## Computed values of maximum gap near the Fermi level and defect formation energy for aluminium interstitials

The following table gives the calculated maximum gap near the Fermi level and defect formation energy of 9 aluminium interstitials. The calculations were carried out with r2SCAN in VASP.

```
crystal     crystal structure                             defect  max. gap near the Fermi level (eV)  defect formation energy (eV)
Mg3AlGaO6                 R3m  Al interstitial, cell of 45 atoms                                 1.9                          2.43
Al2GaIn2P5                R3m  Al interstitial, cell of 31 atoms                                 1.3                          3.26
GaAlN2                     Cm  Al interstitial, cell of 37 atoms                                 1.1                          7.71
Al2Ga4P5N                  C2  Al interstitial, cell of 37 atoms                                 0.9                          3.39
Al4As3P                  Amm2  Al interstitial, cell of 65 atoms                                 0.8                          3.81
AlP                  wurtzite  Al interstitial, cell of 37 atoms                                 0.8                          3.84
AlIn2As3                I-4m2  Al interstitial, cell of 31 atoms                                 0.4                          3.44
Al3SbAs2                 P3m1  Al interstitial, cell of 25 atoms                                 0.4                          3.10
Al2PN                     R3m  Al interstitial, cell of 29 atoms                                 0.4                          2.46
```

At one end of the range lies the Al interstitial in GaAlN2, with a defect formation energy of 7.71 eV, and at the other end lies the Al interstitial in Mg3AlGaO6, with a defect formation energy of 2.43 eV. The maximum gap near the Fermi level and the defect formation energy do not appear to be related in any clear way for the crystals listed here.

Energies are given for neutral defects. The pure elements serve as the reservoirs with which atoms are exchanged.